# Volume per atom and elastic constant C13 of crystals that contain aluminium

The values in the table were obtained from SevenNet-l3i5 calculations in SevenNet and cover the volume per atom and elastic constant C13 of 11 crystals that contain aluminium.

| crystal | structure | volume per atom (Å³) | C13 (GPa) |
|---|---|---|---|
| AlGa6Sb7 | R3 | 29.555 | 13 |
| Al2GaInP4 | P3m1 | 22.131 | 37 |
| Al4Sb2AsP | R3m | 26.034 | 38 |
| ZrHfAl4C5 | R3m | 12.067 | 78 |
| Sr3NbAlO7 | I4mm | 13.680 | 87 |
| Ti3V3Al2C4 | P3m1 | 11.893 | 99 |
| AlNiIrRu | R3m | 13.427 | 103 |
| BaHfAl2O6 | P4/mmm | 10.626 | 103 |
| YAlO3 | R32 | 11.674 | 105 |
| TiAl2Mo3C2 | P3m1 | 13.621 | 124 |
| Al2Ni9Ge | P-3m1 | 11.287 | 125 |

- Across the table, the elastic constant C13 was generally lower for crystals whose volume per atom was larger.
- The tendency did not hold for TiAl2Mo3C2 and Ti3V3Al2C4. Although the volume per atom of TiAl2Mo3C2 was larger (13.621 Å³, compared with 11.893 Å³), its elastic constant C13 came out higher (124 GPa, compared with 99 GPa).
- The volume per atom ranged from 10.626 Å³ for BaHfAl2O6 to 29.555 Å³ for AlGa6Sb7, so these two crystals had the smallest and the largest volume per atom in the set.